Calculations with PET-OMat-S, carried out in UPET, provide the lattice parameter a and elastic constant C44 of the 10 crystals with the cubic Laves structure listed below. The mean atomic mass is not a calculated result. It follows directly from the chemical formula.

```
crystal  mean atomic mass (u)   a (Å)  C44 (GPa)
TaCo2                     100  6.7175        130
NbCo2                      70  6.7203        126
HfNi2                      99  6.9026         81
SrCo2                      68  7.4612         18
ZrAl2                      48  7.5244         80
CaIr2                     142  7.5768         73
TaNb2                     122  7.6834         42
YPt2                      160  7.6871         80
BaAl2                      64  8.5403         39
SrLi2                      34  9.1841          5
```

In general, crystals with a higher elastic constant C44 have a smaller lattice parameter a, although the relation is not strict. This does not hold for YPt2 and SrCo2. The elastic constant C44 is 80 GPa for YPt2 and 18 GPa for SrCo2, whereas the lattice parameter a is 7.6871 Å for YPt2 and 7.4612 Å for SrCo2, so that the lattice parameter a of YPt2 is larger. The highest elastic constant C44 in the table belongs to TaCo2 (130 GPa). The lowest belongs to SrLi2 (5 GPa).